## Calculated Fermi velocity, shear modulus and elastic constant C11 for crystals that contain magnesium

Calculations with PBEsol in VASP 6.6.1 give the Fermi velocity, shear modulus and elastic constant C11 of the 7 crystals that contain magnesium shown in the table.

| crystal | structure | mean Fermi velocity (×10⁵ m/s) | shear modulus (GPa) | C11 (GPa) |
|---|---|---|---|---|
| MgCuSe2 | P-6m2 | 3.804 | 14 | 85 |
| MgPb3 | Cu3Au type | 7.595 | 12 | 56 |
| LuYMgAl | F-43m | 3.744 | 38 | 82 |
| MgIn3 | Cu3Au type | 12.785 | 10 | 56 |
| LiMgRhSn | F-43m | 7.781 | 48 | 130 |
| KMg2Ga | F-43m | 6.024 | 8 | 32 |
| LuYMgOs | F-43m | 4.616 | 31 | 135 |

A higher shear modulus mostly goes with a higher elastic constant C11 in this table. An exception: LuYMgAl has a higher shear modulus than MgCuSe2 (38 GPa and 14 GPa), but the elastic constant C11 of LuYMgAl, 82 GPa, is lower than that of MgCuSe2, 85 GPa. The highest shear modulus in the table belongs to LiMgRhSn, with 48 GPa. The lowest belongs to KMg2Ga, with 8 GPa.